Sheets that contain tellurium, mean nearest-neighbour distance, band gap, interlayer binding energy and layer spacing from calculation

Table contents: mean nearest-neighbour distance, band gap, interlayer binding energy and layer spacing of 6 sheets that contain tellurium, from rVV10 calculations performed with the unnamed code.

```
crystal                              form  mean nearest-neighbour distance (Å)  band gap (eV)  binding energy of the two layers (J/m²)  layer spacing (Å)
BiSbTeSe2            parallel, Se over Se                               2.9544          0.583                                    0.238            10.8557
GeBi2Te3Se        turned 180°, Se over Bi                               3.0185          0.000                                    0.398            14.2138
WTeSe       turned 180°, Se over a hollow                               2.6455          0.763                                    0.402             6.9632
As2Te2S            turned 180°, Te over S                               2.8175          0.698                                    0.416             9.7905
GaGeSbTe4         turned 180°, Te over Ga                               2.9096          0.000                                    0.438            14.1560
GePbTeSe2            parallel, Se over Te                               2.8322          0.000                                    0.576             9.9901
```

Mean band gap: 0.000 eV for the 3 crystals that contain germanium, 0.681 eV for the rest. The data show a general trend of band gap falling with increasing layer spacing. Compared with GePbTeSe2, BiSbTeSe2 has a larger layer spacing (10.8557 Å against 9.9901 Å), while its band gap is larger (0.583 eV against 0.000 eV).